## Results for films that contain nickel: surface energy and maximum atomic spin moment

For 10 films that contain nickel, the surface energy and maximum atomic spin moment were calculated with PBEsol, using the unnamed code, and are summarised in the table.

| crystal | crystal structure | film | surface energy (J/m²) | max. spin moment of an atom (μB) |
|---|---|---|---|---|
| CrNi3(100) | I4/mmm | 6.9 Å | 2.861 | 2.6 |
| FeNi2Pt2(10-11) | R-3m | 9.1 Å | 2.264 | 2.8 |
| Co3Ni2Ru(11-20) | P3m1 | 3.8 Å | 2.909 | 1.9 |
| CoNiPd(11-20) | P3m1 | 3.9 Å | 2.253 | 2.0 |
| Ni4PdPt2(11-20) | R3m | 6.6 Å | 2.233 | 0.9 |
| CsNiCl3(11-20) | P6_3/mmc | 14.2 Å | 0.182 | 1.4 |
| SrNiO2(001) | Cmcm | 3.7 Å | 1.050 | 0.7 |
| MnNiF6(11-20) | R-3 | 4.9 Å | 0.874 | 2.9 |
| Ni5Pd(100) | C2/m | 7.5 Å | 2.443 | 0.8 |
| MnGaNi2(100) | I4/mmm | 5.6 Å | 2.118 | 3.8 |

No clear relation between the surface energy and the maximum atomic spin moment is found in this table.